For 18 crystals that contain boron, we calculated the mean nearest-neighbour distance, formation energy, minimum optical phonon frequency and maximum zone-centre phonon frequency without LO shift with PBEsol, using VASP, and gathered the results in the table.

```
crystal,structure,mean nearest-neighbour distance (Å),formation energy (eV/atom),min. optical phonon at Γ (cm⁻¹),"max. phonon at Γ, no LO shift (cm⁻¹)"
LiBe2BO3F2,R32,1.5692,-2.7559,-240.4,1296.85
Sr2BBrN2,R-3m,2.0482,-1.4896,52.6,1728.56
AlB5N6,P3m1,1.5754,-1.1702,154.2,1245.04
AlB2N3,P3m1,1.5923,-1.0851,233.6,1158.39
ScGaB2N4,Cm,1.6808,-0.7646,135.3,972.40
Ta3B2,P4/mbm,2.2326,-0.7144,144.9,623.22
Y2GaBN4,P3m1,1.8797,-0.6988,-341.4,1128.71
ScNi3B2,P6/mmm,2.1859,-0.5356,153.5,630.25
B3P2N,Imm2,1.7146,-0.4287,286.5,972.57
InB3N4,P3m1,1.6050,-0.4190,111.6,1183.89
HfWB,P3m1,2.2259,-0.2337,122.8,656.28
OsB2,P6_3/mmc,1.9737,-0.2254,131.8,726.02
WB4,Immm,1.8727,-0.1587,315.2,865.90
B3AsPN,P3m1,1.7899,-0.0807,145.6,980.08
Mg3PbB,Pm-3m,2.5073,0.1725,91.7,534.68
BPC2,Pmm2,1.7017,0.1860,443.7,1025.47
In2BSb2As,I-4m2,2.5007,0.2172,29.1,475.42
BSb,wurtzite,2.2601,0.3709,88.1,620.13
```

BSb has the highest formation energy in the table, at 0.3709 eV/atom, and LiBe2BO3F2 the lowest, at -2.7559 eV/atom. Crystals with a higher formation energy tend to have a lower maximum zone-centre phonon frequency without LO shift, though not in every case. Not every crystal fits. BPC2 has a formation energy of 0.1860 eV/atom and Ta3B2 one of -0.7144 eV/atom, so the formation energy of BPC2 is higher. Yet the maximum zone-centre phonon frequency without LO shift of BPC2 is higher: 1025.47 cm⁻¹ against 623.22 cm⁻¹. A quick word on reading the table: a negative number in the phonon frequency column stands for an imaginary frequency. That means the structure is not stable in the form shown here. Whether all of these crystals can be made remains an open question that calculations of this kind do not answer, and some exist only on paper.